Table of volume per atom and density for crystals of space group P3m1

This table holds calculated values for 13 crystals of space group P3m1. It gives their volume per atom and density. r2SCAN in VASP 6.6.1 was used. The mean atomic mass is not a calculated result. It follows from the formula.

| crystal | volume per atom (Å³) | mean atomic mass (u) | density (g/cm³) |
|---|---|---|---|
| Lu3ScOs8 | 17.13 | 174.31 | 16.9 |
| Re7W3 | 15.19 | 185.50 | 20.3 |
| ZnHg2Te3 | 33.15 | 141.56 | 7.1 |
| Zn2CdHgSe2S2 | 24.21 | 83.23 | 5.7 |
| ScAlGa2N4 | 11.93 | 33.43 | 4.7 |
| LaAgTeO | 25.96 | 97.59 | 6.2 |
| ZrMoN2 | 11.15 | 53.80 | 8.0 |
| TiCdN2 | 12.17 | 47.07 | 6.4 |
| TaW | 17.45 | 182.39 | 17.4 |
| ZnCdHgSe3 | 27.02 | 102.55 | 6.3 |
| MgCd2HgS4 | 24.91 | 72.24 | 4.8 |
| InB5Sb4N2 | 16.15 | 56.99 | 5.9 |
| Hf4TiNbN6 | 11.08 | 78.23 | 11.7 |

- The density and the mean atomic mass tend to rise together. A higher density mostly goes with a higher mean atomic mass.
- One exception is ZrMoN2. It has a higher density than Zn2CdHgSe2S2 (8.0 g/cm³ against 5.7 g/cm³), but a lower mean atomic mass (53.80 u against 83.23 u).
- Zn2CdHgSe2S2 is less dense than ZrMoN2 because its atoms take up more room. The volumes per atom are 24.21 Å³ and 11.15 Å³. This outweighs the heavier atoms of Zn2CdHgSe2S2.
- The density ranges from 4.7 g/cm³ for ScAlGa2N4 to 20.3 g/cm³ for Re7W3.